We ran PBEsol calculations in CP2K for 13 crystals of three elements, and the table gives their minimum optical phonon frequency, maximum zone-centre phonon frequency without LO shift and volume per atom.

| crystal | min. optical phonon at Γ (cm⁻¹) | max. phonon at Γ, no LO shift (cm⁻¹) | volume per atom (Å³) |
|---|---|---|---|
| ZnSnAs2 (I-42d) | 54 | 241 | 25.85 |
| Ca3SnO (Pm-3m) | 116 | 315 | 22.38 |
| AlAgSe2 (I-42d) | 24 | 351 | 24.65 |
| LaTiAl4 (P6/mmm) | 112 | 372 | 19.92 |
| Ti3SnS8 (P-4) | 54 | 444 | 24.68 |
| Li2TiAl (Heusler) | 236 | 470 | 14.63 |
| BaTiO3 (P4mm) | -111 | 545 | 12.98 |
| BiVO4 (Cmmm) | -421 | 694 | 13.03 |
| ScAlO3 (R-3) | 208 | 712 | 9.81 |
| HfSiO4 (Cmmm) | 172 | 852 | 10.08 |
| TiCO4 (Cmmm) | -742 | 866 | 8.25 |
| WSnO5 (Cc) | 93 | 974 | 12.18 |
| HfWO5 (I4mm) | -176 | 1025 | 18.81 |

In most pairs, the crystal with the larger volume per atom has the lower maximum zone-centre phonon frequency without LO shift. An exception appears with HfWO5 (volume per atom 18.81 Å³, maximum zone-centre phonon frequency without LO shift 1025 cm⁻¹) and ScAlO3 (volume per atom 9.81 Å³, maximum zone-centre phonon frequency without LO shift 712 cm⁻¹): the crystal with the larger volume per atom, HfWO5, has the higher maximum zone-centre phonon frequency without LO shift. The same happens for Ti3SnS8 and Ca3SnO. Although Ti3SnS8 has the larger volume per atom of the two (24.68 Å³ for Ti3SnS8, 22.38 Å³ for Ca3SnO), its maximum zone-centre phonon frequency without LO shift is higher, with 444 cm⁻¹ against 315 cm⁻¹ for Ca3SnO.

We record imaginary phonon frequencies as negative numbers in the table. A structure with any of these is not stable in this form.